## Calculated values of minimum direct gaps for crystals that contain sodium

For 10 crystals that contain sodium, the following table gives the minimum direct gaps. These values come from calculations with rSCAN, carried out in VASP 6.6.1. The structures used here were not relaxed with the same method but had been relaxed beforehand with r2SCAN. Mean atomic mass is included for comparison, but it comes from the formula and not from the calculations. A calculation of this sort does not establish that a crystal can be made, and some of the crystals considered here exist only on paper.

```
crystal,structure,minimum direct gap (eV),mean atomic mass (u)
Cs2NaYF6,Fm-3m,8.1,49
NaScF4,P-6,6.6,24
NaSbO3,R-3,3.7,39
NaYS2,R-3m,3.5,44
NaLiSn4Cl10,I422,3.2,54
Na3Y3Se5S,Cm,2.8,64
NaBiS2,R-3m,1.9,74
K5NaS3,P-62m,1.8,35
NaZnP,P4/nmm,1.2,40
Na2TaO3,C2/m,1.2,46
```

Averaged over the 3 crystals that contain yttrium, the minimum direct gap comes to 4.8 eV. The remaining crystals give a mean of 2.8 eV. Knowing the minimum direct gap of a crystal in this table tells us little about its mean atomic mass, since the two are not related in any evident way.